Crystals of space group R3m and their longitudinal speed of sound and shear modulus

Here you find calculated longitudinal speed of sound and shear modulus for 11 crystals of space group R3m. The method is PET-OMAD-S, and the program is UPET 0.3.1. Keep in mind that some of these crystals exist only on paper. Calculations like these cannot tell whether all of them can be made.

| crystal | longitudinal speed of sound (km/s) | shear modulus (GPa) |
|---|---|---|
| TaNb2V2N5 | 7.048 | 119 |
| AgPtRu3 | 5.189 | 104 |
| CaZrPN | 6.799 | 67 |
| GaBAs2 | 5.463 | 53 |
| Al2SbAs | 4.951 | 31 |
| MgPbSeS | 4.008 | 31 |
| In5As2P2N | 4.322 | 28 |
| AlInSbN | 4.348 | 24 |
| Ge4SnPb4C | 3.103 | 18 |
| CdSnTeSe | 3.267 | 16 |
| NbAg3Te3S | 2.680 | 12 |

NbAg3Te3S has the lowest shear modulus of all entries. TaNb2V2N5 has the highest shear modulus. As a rule, a higher longitudinal speed of sound comes with a higher shear modulus. There may be exceptions. The trend is not strict. For AlInSbN the longitudinal speed of sound is 4.348 km/s, for MgPbSeS it is 4.008 km/s. So AlInSbN has the higher longitudinal speed of sound. But the shear modulus of AlInSbN (24 GPa) is lower than that of MgPbSeS (31 GPa).